The following table presents the electron affinity and surface energy of 16 films with (010) faces, as calculated with r2SCAN using GPAW 26.7.0.

<table>
<tr><th>crystal</th><th>crystal structure</th><th>film</th><th>electron affinity (eV)</th><th>surface energy (J/m²)</th></tr>
<tr><td>AlBN2(010)</td><td>Cm</td><td>5.3 Å</td><td>2.74</td><td>1.86</td></tr>
<tr><td>Zn2BeSeS2(010)</td><td>Imm2</td><td>5.6 Å</td><td>3.20</td><td>0.62</td></tr>
<tr><td>GaIn2Sb3(010)</td><td>Imm2</td><td>20.3 Å</td><td>4.16</td><td>0.48</td></tr>
<tr><td>GaIn2Sb2As(010)</td><td>Imm2</td><td>19.9 Å</td><td>4.51</td><td>0.48</td></tr>
<tr><td>TiSiO4(010)</td><td>Cmmm</td><td>12.6 Å</td><td>6.44</td><td>1.13</td></tr>
<tr><td>ZrGeO4(010)</td><td>Cmmm</td><td>13.4 Å</td><td>5.92</td><td>1.19</td></tr>
<tr><td>Cd3SeS2(010)</td><td>Imm2</td><td>12.6 Å</td><td>4.38</td><td>0.46</td></tr>
<tr><td>B3SbAs2(010)</td><td>Imm2</td><td>20.9 Å</td><td>4.66</td><td>1.62</td></tr>
<tr><td>HfTiSe4(010)</td><td>P2_1/m</td><td>7.7 Å</td><td>5.24</td><td>0.44</td></tr>
<tr><td>Al4GaSb5(010)</td><td>Imm2</td><td>10.9 Å</td><td>4.17</td><td>0.66</td></tr>
<tr><td>TaNbP2(010)</td><td>Pc</td><td>9.4 Å</td><td>3.99</td><td>2.39</td></tr>
<tr><td>HfSiO4(010)</td><td>Cmmm</td><td>16.4 Å</td><td>5.25</td><td>1.50</td></tr>
<tr><td>Zn3SeS2(010)</td><td>Imm2</td><td>17.3 Å</td><td>3.57</td><td>0.55</td></tr>
<tr><td>Ta2O5(010)</td><td>Cmmm</td><td>6.6 Å</td><td>3.50</td><td>0.84</td></tr>
<tr><td>CaC2(010)</td><td>C2/c</td><td>6.1 Å</td><td>2.93</td><td>0.98</td></tr>
<tr><td>BiSI(010)</td><td>Pnma</td><td>4.2 Å</td><td>4.03</td><td>0.18</td></tr>
</table>

The electron affinity does not follow the surface energy in any recognizable way across the crystals listed. The largest electron affinity in the table belongs to TiSiO4(010), with 6.44 eV. The smallest electron affinity is that of AlBN2(010), with 2.74 eV. The 4 crystals that contain oxygen have a mean electron affinity of 5.28 eV, while the remaining crystals have a mean of 3.96 eV.